Distance to the site's neighbours and substitution energy calculated for arsenic-doped crystals that contain selenium

Using VASP, the distance to the site's neighbours and substitution energy were calculated at the PBEsol level for 13 arsenic-doped crystals that contain selenium, and the values are summarised in the following table.

```
crystal      crystal structure                                                               defect  mean distance to neighbours (Å)  substitution energy (eV)
Zn6TeSe3S2                P3m1                                           As-doped, cell of 36 atoms                            2.377                       1.8
Zn2SeS                     R3m                                           As-doped, cell of 28 atoms                            2.397                       2.4
Se                          C2  As-doped, +2% biaxial strain in the (11-20) plane, cell of 24 atoms                            2.528                       0.3
ZnCd4Se2S3                 R3m                                           As-doped, cell of 30 atoms                            2.562                       2.3
Hg4Te3Se                 P-43m                                           As-doped, cell of 32 atoms                            2.571                       0.8
Cd4SeS3                   P3m1                                           As-doped, cell of 32 atoms                            2.577                       2.2
Hf3Te2Se2S2                  –                                    As-doped, sheet, cell of 27 atoms                            2.610                       0.9
Mg3TeSeS                  Imm2                                           As-doped, cell of 30 atoms                            2.627                       3.0
TiSn3Se2S6                  Cm                                           As-doped, cell of 24 atoms                            2.761                       1.7
GeSn2Te2Se                P3m1                                           As-doped, cell of 24 atoms                            2.863                       0.5
CaSe                 rock salt                                           As-doped, cell of 32 atoms                            2.941                       3.0
Pb2SeS                    R-3m                                           As-doped, cell of 28 atoms                            2.947                       1.3
PbSe                 rock salt                                           As-doped, cell of 32 atoms                            2.982                       1.6
```

The data show no consistent trend linking the distance to the site's neighbours to the substitution energy. The mean distance to the site's neighbours is 2.445 Å for the 3 crystals that contain zinc and 2.741 Å for those that do not. As-doped PbSe shows the largest distance to the site's neighbours (2.982 Å) and As-doped Zn6TeSe3S2 the smallest (2.377 Å). All defects are treated in the neutral charge state, with the elemental phases as the reservoirs for added or removed atoms.